# Calculated volume per atom and density of crystals that contain titanium

Using GPAW, the volume per atom and density of 12 crystals that contain titanium were calculated with PBE. The results are set out in the table below. The mean atomic mass needs no calculation of this kind, since it follows from the formula alone.

```
crystal               volume per atom (Å³)  density (g/cm³)  mean atomic mass (u)
HfTi3N4 (P4/mmm)                     10.28            7.637                    47
HfTiSe4 (P2_1/m)                     22.20            6.759                    90
TiPdSi2 (P2_1/m)                     15.22            5.740                    53
BaNaTiBiO6 (F-43m)                   13.70            6.222                    51
ZrTiW2Si4 (Pm)                       15.23            8.438                    77
Ti3Hg (Pm-3n)                        17.55            8.140                    86
Ti3NiPt2Ge3 (I-4m2)                  17.00            8.794                    90
Ti3Pt3SiGe2 (C222_1)                 17.63            9.442                   100
LaTiSbO6 (P312)                      13.93            5.359                    45
Ti3Al2W3C4 (P3m1)                    12.32            8.953                    66
TiNbN2 (I4_1/amd)                    10.19            6.875                    42
Zr2TiC3 (P-3m1)                      12.07            6.106                    44
```

Of all the crystals listed, HfTiSe4 has the largest volume per atom (22.20 Å³) and TiNbN2 the smallest (10.19 Å³). By and large, volume per atom and mean atomic mass rise together in this table, with a larger volume per atom usually meaning a higher mean atomic mass. An exception is LaTiSbO6: its volume per atom is larger than that of Ti3Al2W3C4 (13.93 Å³ against 12.32 Å³), yet its mean atomic mass is lower (45 u against 66 u). The volume per atom of TiPdSi2 (15.22 Å³) is close to that of ZrTiW2Si4 (15.23 Å³). Their mean atomic mass, however, differs clearly: 53 u against 77 u. As a rule, PBE overestimates volumes a little, so the resulting densities are a little too low.